# Table of Debye temperature and elastic constant C44 for crystals that contain oxygen

Listed below are the Debye temperature and elastic constant C44 of 15 crystals that contain oxygen, each computed at the rigid-ion Morse level with LAMMPS 22 Jul 2025.

```
crystal,elastic Debye temperature (K),C44 (GPa)
BaO (NiAs type),252.9,34
Ba4SrO5 (I4/m),278.8,19
Ba4CaO5 (I4/m),294.8,20
Sr3ZnO4 (Pm-3m),393.7,34
Mg4ZrSnO8 (F-43m),407.4,83
CaCr4CoO8 (F-43m),474.3,62
Zr2CoNiO6 (R3),480.0,47
Ba2TiSnO6 (P4/mmm),516.7,112
BaZrO3 (cubic perovskite),552.2,83
Ba2SrZr3O9 (P-3m1),564.2,127
SrTiO3 (P4/mbm),630.2,126
MgCoO2 (R-3m),687.1,93
GeO2 (Pa-3),696.2,120
Zr4TiO10 (R-3m),730.4,223
TiSiO4 (P-42_1m),907.5,128
```

The Debye temperature tended to be higher where the elastic constant C44 was higher, with some exceptions. Compared with Zr2CoNiO6, Mg4ZrSnO8 had a higher elastic constant C44 (83 GPa against 47 GPa) but a lower Debye temperature (407.4 K against 480.0 K), contrary to the trend. With 907.5 K, TiSiO4 showed the highest Debye temperature of all entries. At the other end, the Debye temperature of BaO was 252.9 K. With 127 GPa and 128 GPa, Ba2SrZr3O9 and TiSiO4 hardly differed in elastic constant C44. Their Debye temperature, however, was 564.2 K and 907.5 K. These calculations did not establish whether every crystal listed can be synthesised. Some are known only as hypothetical structures.